**Volume per atom and density of crystals of two elements**

The volume per atom and density shown here for 8 crystals of two elements are calculated values. VASP was used, with PBE+rVV10 as the method. The mean atomic mass is derived from the formula of each crystal rather than calculated.

| crystal | structure | volume per atom (Å³) | density (g/cm³) | mean atomic mass (u) |
|---|---|---|---|---|
| LaTe | rock salt | 33.6 | 6.588 | 133.25 |
| MoTe2 | P6_3/mmc | 25.3 | 7.673 | 117.05 |
| HgS | zinc blende | 26.5 | 7.297 | 116.33 |
| FeI2 | CdI2 type | 31.1 | 5.502 | 103.21 |
| BeTe | zinc blende | 22.5 | 5.041 | 68.31 |
| GaP | wurtzite | 20.6 | 4.057 | 50.35 |
| GaN | wurtzite | 11.7 | 5.967 | 41.87 |
| ScF3 | ReO3 type | 16.7 | 2.534 | 25.49 |

For MoTe2, a density of 7.673 g/cm³ is calculated, which is the highest in the table. The lowest density is that of ScF3, 2.534 g/cm³. A tendency can be seen for the mean atomic mass to be higher in crystals whose density is higher.

GaN and BeTe go against this. Although the density of GaN (5.967 g/cm³) is higher than that of BeTe (5.041 g/cm³), a lower mean atomic mass is obtained for GaN: 41.87 u against 68.31 u. The lower density of BeTe compared with GaN comes from the room its atoms take up: 22.5 Å³ per atom, against 11.7 Å³. Its atoms are heavier, but density is the mean atomic mass over the volume per atom, and here the difference in volume dominates.